Selected point defects in crystals that contain phosphorus and their calculated defect formation energy and gap between filled and empty levels

The table below lists the defect formation energy and gap between filled and empty levels of 9 point defects in crystals that contain phosphorus. All values were calculated with r2SCAN in GPAW 26.7.0.

| crystal | crystal structure | defect | defect formation energy (eV) | gap between filled and empty levels (eV) |
|---|---|---|---|---|
| Al2SbP | P3m1 | Sb-on-P antisite, cell of 36 atoms | 0.7 | 0.786 |
| AlIn4AsP4 | R3m | Al-on-In antisite (site 3 of 4), cell of 30 atoms | -0.6 | 0.995 |
| AlInP2 | P-4m2 | In-on-Al antisite, cell of 32 atoms | 0.7 | 1.776 |
| Na6AsPS8 | P-4 | Na vacancy (site 3 of 4), cell of 31 atoms | 3.3 | 0.000 |
| In2AsP | P-4m2 | P vacancy, cell of 31 atoms | 3.1 | 0.000 |
| Al5AsP4 | I-4 | Al interstitial, cell of 41 atoms | 4.5 | 0.000 |
| B6AsP5 | Cm | As interstitial, cell of 25 atoms | 9.2 | 0.000 |
| Al4Sb2AsP | R3m | Sb-on-P antisite, cell of 32 atoms | 0.7 | 0.709 |
| Al3As2P | I-4m2 | As-on-Al antisite (next to 4 As), cell of 30 atoms | 2.8 | 0.537 |

Taken as a group, the 6 crystals that contain aluminium reach a mean gap between filled and empty levels of 0.800 eV. The mean for the rest of the table is 0.000 eV. The table shows a tendency for the gap between filled and empty levels to decrease as the defect formation energy increases, such that crystals with a higher defect formation energy mostly have a smaller gap between filled and empty levels. The In-on-Al antisite in AlInP2 and the Al-on-In antisite in AlIn4AsP4 do not follow the tendency. The defect formation energy is 0.7 eV for the In-on-Al antisite in AlInP2 and -0.6 eV for the Al-on-In antisite in AlIn4AsP4, so higher for the In-on-Al antisite in AlInP2, while the gap between filled and empty levels of the In-on-Al antisite in AlInP2 (1.776 eV) is larger than that of the Al-on-In antisite in AlIn4AsP4 (0.995 eV). Energies are given for neutral defects, with the pure elements serving as the reference for atoms added or removed.